A table of net spin moment per atom and density of states near the Fermi level for films with (100) faces

Here are 7 films with (100) faces, each with its net spin moment per atom and density of states near the Fermi level as calculated with PW91 in SIESTA. Relaxation of the structures was done separately, with PBEsol.

```
crystal         crystal structure    film  net moment per atom (μB)  DOS within 0.2 eV of the Fermi level (states/eV per atom)
Co6Pd(100)                   C2/m  11.7 Å                       1.5                                                      1.153
FeNi3(100)                 I4/mmm   3.5 Å                       1.3                                                      1.169
KMnCoAs2(100)               I-4m2   5.7 Å                       0.7                                                      0.486
VO2(100)                 P4_2/mnm   9.1 Å                       0.3                                                      0.377
FeMoSi2(100)                 P2_1  14.0 Å                       0.3                                                      0.778
Sr2HfRuO6(100)               I4/m  11.2 Å                       0.2                                                      0.209
TiVO4(100)                P-42_1m   4.6 Å                       0.2                                                      0.334
```

The density of states near the Fermi level mostly goes up with the net spin moment per atom. Compare Co6Pd(100) and FeNi3(100). The net spin moment per atom is 1.5 μB for Co6Pd(100) and 1.3 μB for FeNi3(100), so Co6Pd(100) has the larger net spin moment per atom. Still, its density of states near the Fermi level of 1.153 states/eV per atom is lower than the 1.169 states/eV per atom of FeNi3(100). Averaged over the 3 crystals that contain oxygen, the net spin moment per atom is 0.2 μB. For the others it is 0.9 μB.